## Films that contain aluminium: surface energy and mean nearest-neighbour distance

Calculations with MACE-MPA-0 in MACE were performed for 14 films that contain aluminium, and the resulting surface energy and mean nearest-neighbour distance are collected in the table below.

```
crystal           crystal structure    film  surface energy (J/m²)  mean nearest-neighbour distance (Å)
AlSb(110)               zinc blende  13.1 Å                   0.53                                2.669
Al3In2As5(11-20)                R3m   6.2 Å                   0.53                                2.502
AlGa4As5(010)                    Cm   4.1 Å                   0.55                                2.439
Al2Si(10-10)              CdI2 type  12.3 Å                   0.75                                2.654
AlInO3(10-10)              P6_3/mmc   5.6 Å                   0.75                                1.910
AlAg(11-20)                 WC type   5.9 Å                   0.79                                2.680
Al6Ga(100)                     C2/m   4.7 Å                   0.82                                2.776
Al4Cu3(100)                    C2/m   4.3 Å                   1.00                                2.589
Al6CuRu2(100)                  C2/m  16.7 Å                   1.38                                2.582
TiAl(11-20)                 WC type   8.5 Å                   1.56                                2.744
Al2CoNi(110)                 P4/mmm   6.0 Å                   1.78                                2.434
Ti3Al2Mo(10-10)               P-3m1   3.9 Å                   1.99                                2.642
NbAlN2(11-20)                 P-3m1   7.2 Å                   2.04                                2.015
AlRe2B2(110)                   Cmmm   8.8 Å                   2.59                                2.063
```

In this set of crystals, the mean nearest-neighbour distance shows no clear dependence on the surface energy.